Table of mean nearest-neighbour distance, minimum direct gap, electron affinity and surface energy for 14 films with (110) faces. The calculations were done in GPAW with r2SCAN.

```
crystal       crystal structure    film  mean nearest-neighbour distance (Å)  minimum direct gap (eV)  electron affinity (eV)  surface energy (J/m²)
TlCuSe2(110)              I-42d   6.2 Å                                 2.41                     0.34                    4.75                    0.4
ZnO(110)            zinc blende   9.7 Å                                 1.92                     1.54                    4.53                    1.2
AlAs(110)           zinc blende  10.0 Å                                 2.44                     1.61                    4.44                    0.9
BP(110)             zinc blende  20.8 Å                                 1.95                     1.69                    5.07                    2.1
GaP(110)            zinc blende  11.7 Å                                 2.35                     2.09                    4.14                    0.9
SrCaTe2(110)             P4/mmm   9.7 Å                                 3.22                     2.28                    2.47                    0.3
CaSe(110)             rock salt  12.5 Å                                 2.89                     2.38                    2.29                    0.9
SrS(110)              rock salt  16.9 Å                                 2.96                     2.55                    1.76                    0.9
AlP(110)            zinc blende   3.9 Å                                 2.28                     2.90                    3.62                    0.8
AlN(110)            zinc blende   6.2 Å                                 1.82                     3.25                    2.88                    2.5
HfO2(110)              P4_2/mnm  10.4 Å                                 2.02                     3.41                    4.02                    1.4
BeS(110)            zinc blende  10.3 Å                                 2.07                     3.98                    3.33                    0.7
NaBr(110)             rock salt   8.4 Å                                 2.87                     4.46                    1.86                    0.3
CsCl(110)             CsCl type  11.2 Å                                 3.54                     5.15                    0.52                    0.2
```

Roughly speaking, electron affinity runs against minimum direct gap: a larger minimum direct gap mostly goes with a smaller electron affinity. Compare HfO2(110) with SrCaTe2(110): minimum direct gap is 3.41 eV and 2.28 eV, electron affinity is 4.02 eV and 2.47 eV. So HfO2(110) has the larger minimum direct gap but the larger electron affinity. BeS(110) also goes against the trend when compared with SrS(110). It has the larger minimum direct gap, 3.98 eV to 2.55 eV, and still its electron affinity of 3.33 eV is larger than the 1.76 eV found for SrS(110). Splitting the table: the 3 crystals that contain phosphorus average 4.28 eV in electron affinity, the rest 2.99 eV.